**Calculated mean nearest-neighbour distance, minimum direct gap and interlayer binding energy of sheets that contain indium**

Calculations with PBE+D3(BJ), run in VASP, provide the mean nearest-neighbour distance, minimum direct gap and interlayer binding energy of the 7 sheets that contain indium below.

| crystal | form | mean nearest-neighbour distance (Å) | minimum direct gap (eV) | binding energy of the two layers (J/m²) |
|---|---|---|---|---|
| InTe | parallel, Te over a hollow | 2.83 | 1.04 | 0.30 |
| InSe | parallel, Se over a hollow | 2.66 | 1.10 | 0.30 |
| GaInSe2 | turned 180°, Se over In | 2.57 | 1.12 | 0.29 |
| GaInTeSe | turned 180°, Te over In | 2.65 | 1.12 | 0.30 |
| GaInTe2 | parallel, Te over Te | 2.70 | 1.13 | 0.18 |
| In2SeS | turned 180°, Se over a hollow | 2.60 | 1.18 | 0.29 |
| InS | parallel, S over In | 2.53 | 1.43 | 0.29 |

Crystals with a larger minimum direct gap tend to have a smaller mean nearest-neighbour distance, though not in every case. Against the trend, the mean nearest-neighbour distance of GaInTe2 is larger than that of GaInSe2, 2.70 Å against 2.57 Å, although its minimum direct gap is larger, 1.13 eV against 1.12 eV. InTe shows the largest mean nearest-neighbour distance in the table, at 2.83 Å, while InS shows the smallest mean nearest-neighbour distance, at 2.53 Å.